# Table of band gap and mean nearest-neighbour distance for films that contain indium

For 6 films that contain indium we calculated band gap and mean nearest-neighbour distance with rVV10, using the unnamed code, and collected the results in the table.

| crystal | crystal structure | film | band gap (eV) | mean nearest-neighbour distance (Å) |
|---|---|---|---|---|
| In2SbN(100) | – | 12 Å, N at the surface | 0.0 | 2.4802 |
| In2SbAs(100) | – | 12 Å, As at the surface | 0.0 | 2.9907 |
| In2SbP(100) | – | 12 Å, P at the surface | 0.0 | 2.8829 |
| InSb(100) | – | 12 Å, Sb at the surface | 0.0 | 3.0565 |
| Ga2InAs3(100) | I-4m2 | 10.4 Å | 0.4 | 2.5332 |
| AlInP2(110) | Pmc2_1 | 10.4 Å | 1.4 | 2.4012 |

Of all entries, InSb(100) has the largest mean nearest-neighbour distance (3.0565 Å) and AlInP2(110) the smallest mean nearest-neighbour distance (2.4012 Å). There is a tendency for the mean nearest-neighbour distance to be smaller in crystals whose band gap is larger. Compare Ga2InAs3(100) with In2SbN(100). With 0.4 eV, Ga2InAs3(100) has a larger band gap than In2SbN(100) (0.0 eV), and still its mean nearest-neighbour distance of 2.5332 Å is larger than that of In2SbN(100), which is 2.4802 Å.